The table lists the minimum direct gaps of 15 crystals that contain lanthanum, calculated with revPBE in FLEUR MaX-R8.1. All crystal structures had been relaxed with another method, PBE, before these runs. Mean atomic mass is fixed by the formula and is not a result of the calculations.

| crystal | structure | minimum direct gap (eV) | mean atomic mass (u) |
|---|---|---|---|
| LaYAl2O6 | P-3m1 | 3.8 | 37.8 |
| NaLaZr2O6 | P4/mmm | 3.4 | 44.0 |
| La2YAlO6 | P3m1 | 3.0 | 49.0 |
| La2YScO6 | P3m1 | 3.4 | 50.8 |
| KLaSn2O6 | P4/mmm | 1.8 | 51.1 |
| LaYO3 | P3m1 | 4.5 | 55.2 |
| LaCl3 | P6_3/m | 3.8 | 61.3 |
| KLaHf2O6 | Amm2 | 3.8 | 63.1 |
| KLaHf2O6 | P4/mmm | 3.6 | 63.1 |
| KLaHf2O6 | Fm-3m | 2.6 | 63.1 |
| La2LuYO6 | P3m1 | 3.6 | 63.8 |
| La2O3 | P-3m1 | 4.0 | 65.2 |
| Ba2LaTaO6 | R-3 | 3.8 | 69.1 |
| LaTlSeS | R3m | 2.5 | 113.6 |
| LaI3 | P6_3/m | 2.2 | 129.9 |

No clear trend connects minimum direct gap with mean atomic mass in this table. Of all entries, LaYO3 has the largest minimum direct gap (4.5 eV) and KLaSn2O6 the smallest minimum direct gap (1.8 eV). Whether every one of these crystals can actually be made is not settled by such calculations. Some exist only on paper.